## Band gap and effective hole mass across crystals of space group C2/m

Here are 10 crystals of space group C2/m with their band gap and effective hole mass. These values come from LDA calculations run in VASP. Before these calculations, the structures had been relaxed with a different method, r2SCAN. Unlike the other columns, the mean atomic mass is simply worked out from the formula.

```
crystal       mean atomic mass (u)  band gap (eV)  hole mass (mₑ)
Y4HfTi2SnO14                    44            2.9           1.107
Mg2ZnC3N6                       20            2.8           0.989
MgZn2C3N6                       23            2.3           0.856
TiSi3O8                         22            1.6           1.434
Y4Hf2TiSnO14                    50            2.9           1.075
Si3GeO8                         24            4.0           1.236
Al4GeO8                         24            4.0           4.242
In2Ge2O7                        44            2.0           1.178
InCu7O4                         52            0.4           1.441
Si3SnO8                         28            3.4           1.296
```

Sorting by effective hole mass doesn't put the mean atomic mass values in any recognisable order for this table. Among the 3 crystals that contain germanium, the mean effective hole mass is 2.219 mₑ. The remaining crystals give 1.171 mₑ.